**The mean nearest-neighbour distance and maximum atomic spin moment of crystals that contain phosphorus**

The table lists the mean nearest-neighbour distance and maximum atomic spin moment of 9 crystals that contain phosphorus. The values were calculated with PBE in VASP.

```
crystal          mean nearest-neighbour distance (Å)  max. spin moment of an atom (μB)
V2PbP4O14 (P-1)                                1.624                               1.9
KNiP3O9 (R3)                                   1.659                               1.7
Fe2P (P4/nmm)                                  2.203                               1.8
Mn3Co4WP4 (Pm)                                 2.276                               2.9
Mn2AsP (Pmc2_1)                                2.303                               1.7
TaCrP2 (P3m1)                                  2.316                               1.7
VMnP (P4/nmm)                                  2.363                               1.5
CsCrP2Se7 (C2)                                 2.396                               2.8
CaLi3MnP3 (R-3)                                2.397                               1.9
```

The mean nearest-neighbour distance does not follow the maximum atomic spin moment in any clear way here. The smallest mean nearest-neighbour distance is found for V2PbP4O14, with 1.624 Å. The largest is found for CaLi3MnP3, with 2.397 Å.